Calculated values, PBEsol in GPAW 26.7.0: net spin moment per atom and formation energy for 16 crystals of space group Pmmm that contain palladium, one row per crystal. Unlike the other columns, the mean atomic mass is not computed but read off the formula.

\begin{tabular}{lrrr}
\hline
crystal & mean atomic mass (u) & net moment per atom (μB) & formation energy (eV/atom) \\
\hline
MnNiPdPt & 103.8 & 1.158 & -0.18 \\
FeCoPdPt & 104.1 & 1.378 & -0.09 \\
Fe6Co5Pd & 61.3 & 2.148 & 0.01 \\
Fe2PdRu & 79.8 & 1.071 & 0.12 \\
FeCoCuPd & 71.2 & 1.232 & 0.06 \\
Mn3Ni7PdPt & 73.1 & 1.163 & -0.09 \\
FePd2Pt & 115.9 & 0.993 & -0.08 \\
FeNiPdRh & 81.0 & 1.197 & -0.02 \\
MnFe2CoNi2Pd2 & 69.5 & 1.516 & 0.02 \\
FeNiPdPt & 104.0 & 1.164 & -0.12 \\
MnFeCo2Ni2Pd2 & 69.9 & 1.380 & 0.00 \\
FeCoPdRu & 80.6 & 0.990 & 0.18 \\
FeCoNiPd & 70.0 & 1.384 & -0.01 \\
Fe3Ni7PdPt & 73.3 & 1.133 & -0.07 \\
MnFeNiPd & 69.0 & 1.731 & 0.05 \\
MnCoNiPd & 69.7 & 1.344 & 0.03 \\
\hline
\end{tabular}

On the whole the mean atomic mass falls as the net spin moment per atom rises, with some exceptions. One exception is FeCoPdPt: its net spin moment per atom is larger than that of Fe3Ni7PdPt (1.378 μB against 1.133 μB), yet its mean atomic mass is higher (104.1 u against 73.3 u). Fe6Co5Pd has the largest net spin moment per atom in the table (2.148 μB), and FeCoPdRu has the smallest net spin moment per atom (0.990 μB). FePd2Pt and FeCoPdRu have nearly the same net spin moment per atom (0.993 μB and 0.990 μB), but clearly different mean atomic masses (115.9 u and 80.6 u).

Whether every crystal here can be made is not something these calculations show. Some are only on paper.